The following table holds calculated density and maximum atomic spin moment for 6 crystals that contain aluminium. The unnamed code was used with PBE for all of them.

| crystal | structure | density (g/cm³) | max. spin moment of an atom (μB) |
|---|---|---|---|
| Mn2AlBi | Pmn2_1 | 8.1 | 3.0 |
| Al2Ga3Fe5 | C2/m | 7.1 | 1.8 |
| CrAlCuSb | P2_1 | 6.9 | 1.8 |
| Al2Fe3Mo3C2 | P-4m2 | 7.0 | 1.7 |
| Mn2AlP | P2_1 | 5.9 | 1.2 |
| Al3In2CuO8 | Cm | 5.2 | 0.1 |

The highest density in the table belongs to Mn2AlBi, at 8.1 g/cm³. The lowest belongs to Al3In2CuO8, at 5.2 g/cm³. Crystals with a larger maximum atomic spin moment mostly have a higher density as well. Not every pair follows the trend. For CrAlCuSb, the maximum atomic spin moment is 1.8 μB and the density is 6.9 g/cm³. For Al2Fe3Mo3C2, they are 1.7 μB and 7.0 g/cm³. So CrAlCuSb has the larger maximum atomic spin moment but the lower density.

Measured volumes are usually slightly smaller than those from PBE. This makes the calculated densities slightly too low. Calculations of this kind do not show whether all of these crystals can be made. Some of them exist only on paper.